**The mean nearest-neighbour distance, surface energy and ionisation energy of films that contain oxygen as calculated**

The table below lists the mean nearest-neighbour distance, surface energy and ionisation energy of 10 films that contain oxygen, as I calculated them with PBEsol+D3 in SIESTA.

```
crystal,crystal structure,film,mean nearest-neighbour distance (Å),surface energy (J/m²),ionisation energy (eV)
GeO2(0001),P3_121,9.4 Å,1.766,1.2,8.004
In2Ge2O7(110),C2/m,16.0 Å,1.847,1.2,7.293
In2O3(0001),R-3c,7.2 Å,2.083,1.4,7.148
Si2N2O(010),Cmc2_1,5.5 Å,1.646,2.5,6.421
Zn2CdO3(100),Cmc2_1,10.1 Å,1.962,1.5,6.292
CdO(11-20),wurtzite,7.2 Å,2.142,1.2,6.008
ZnO(110),zinc blende,8.1 Å,1.921,1.6,5.823
K2Zn6O7(100),P4_2/mnm,10.8 Å,2.015,1.1,5.162
LaAuO2(11-20),R-3m,3.9 Å,2.050,1.0,4.497
La2O3(10-11),P-3m1,11.8 Å,2.281,1.8,1.765
```

In these data the mean nearest-neighbour distance shows no clear dependence on the surface energy. Of the crystals listed, Si2N2O(010) has the highest surface energy (2.5 J/m²) and LaAuO2(11-20) the lowest surface energy (1.0 J/m²).